# Computed formation energy, density and mean nearest-neighbour distance across crystals of space group C2/m that contain nitrogen

We report here the formation energy, density and mean nearest-neighbour distance of 11 crystals of space group C2/m that contain nitrogen. Each value comes from a PBEsol calculation run in Quantum ESPRESSO.

| crystal | formation energy (eV/atom) | density (g/cm³) | mean nearest-neighbour distance (Å) |
|---|---|---|---|
| Ta2Nb5N7 | -1.1972 | 10.438 | 2.1641 |
| HfMo5N6 | -0.8028 | 10.207 | 2.1549 |
| HfMo4N5 | -0.6891 | 10.185 | 2.1040 |
| ZrMo5N6 | -0.7937 | 8.966 | 2.1477 |
| TiMo5N6 | -0.8451 | 8.724 | 2.1297 |
| ZrNbN2 | -1.6224 | 7.965 | 2.2118 |
| Y2InN3 | -1.1982 | 6.743 | 2.3857 |
| Sc5InN6 | -1.7093 | 5.156 | 2.2140 |
| Y2Sc3N5 | -1.9604 | 5.117 | 2.2627 |
| Sc3GaN4 | -1.5938 | 5.030 | 2.1840 |
| Sc5GaN6 | -1.7526 | 4.812 | 2.1956 |

The largest mean nearest-neighbour distance in the table belongs to Y2InN3, at 2.3857 Å, and the smallest to HfMo4N5, at 2.1040 Å. The mean nearest-neighbour distance and the formation energy tend to move in opposite directions: a larger mean nearest-neighbour distance usually comes with a lower formation energy. An exception is found in Y2InN3 and Sc5GaN6. The mean nearest-neighbour distance is 2.3857 Å for Y2InN3 and 2.1956 Å for Sc5GaN6, so Y2InN3 has the larger mean nearest-neighbour distance, while its formation energy, -1.1982 eV/atom, is higher than that of Sc5GaN6, -1.7526 eV/atom. Each step down the group in the series TiMo5N6 2.1297 Å, ZrMo5N6 2.1477 Å, HfMo5N6 2.1549 Å brings a higher value of the mean nearest-neighbour distance.